HSE06@PBE calculations in GPAW 26.7.0 supply the electron affinity, ionisation energy and minimum direct gap for the 14 films with (110) faces of this table. All structures come from an earlier relaxation with r2SCAN.

| crystal | crystal structure | film | electron affinity (eV) | ionisation energy (eV) | minimum direct gap (eV) |
|---|---|---|---|---|---|
| SnSiO4(110) | C222_1 | 5.1 Å | 5.042 | 9.56 | 4.74 |
| SnSeS(110) | Imma | 5.3 Å | 4.487 | 6.34 | 1.89 |
| Zn3SO2(110) | Cmc2_1 | 15.3 Å | 4.432 | 7.51 | 3.07 |
| AgInTe2(110) | I-42d | 6.8 Å | 4.097 | 5.73 | 1.86 |
| MgGeP2(110) | I-42d | 8.2 Å | 4.068 | 5.84 | 1.80 |
| ZnSe(110) | zinc blende | 8.0 Å | 3.511 | 6.38 | 2.87 |
| Pb2SeS(110) | P4/mmm | 12.0 Å | 3.069 | 4.78 | 1.71 |
| BeSe(110) | zinc blende | 3.7 Å | 2.455 | 6.93 | 5.06 |
| Na2PtH6(110) | Fm-3m | 7.7 Å | 2.213 | 6.93 | 4.78 |
| SnC(110) | zinc blende | 7.2 Å, H-capped | 2.098 | 5.01 | 2.97 |
| ZrO2(110) | I4_1/amd | 4.2 Å | 1.826 | 6.52 | 4.71 |
| LiCl(110) | rock salt | 10.7 Å | 1.327 | 7.71 | 6.38 |
| LiF(110) | rock salt | 4.3 Å | 0.993 | 8.64 | 7.67 |
| RbNaF2(110) | P4/mmm | 13.2 Å | 0.805 | 7.26 | 6.45 |

The minimum direct gap ranges from 1.71 eV for Pb2SeS(110) to 7.67 eV for LiF(110). Where the minimum direct gap is larger, the ionisation energy is usually higher as well. RbNaF2(110) has a larger minimum direct gap than SnSiO4(110) (6.45 eV against 4.74 eV). Its ionisation energy, at 7.26 eV, is nevertheless lower than the 9.56 eV of SnSiO4(110). The tendency also fails for BeSe(110) compared with Zn3SO2(110). Although BeSe(110) has a larger minimum direct gap, 5.06 eV against 3.07 eV, its ionisation energy is lower: 6.93 eV against 7.51 eV.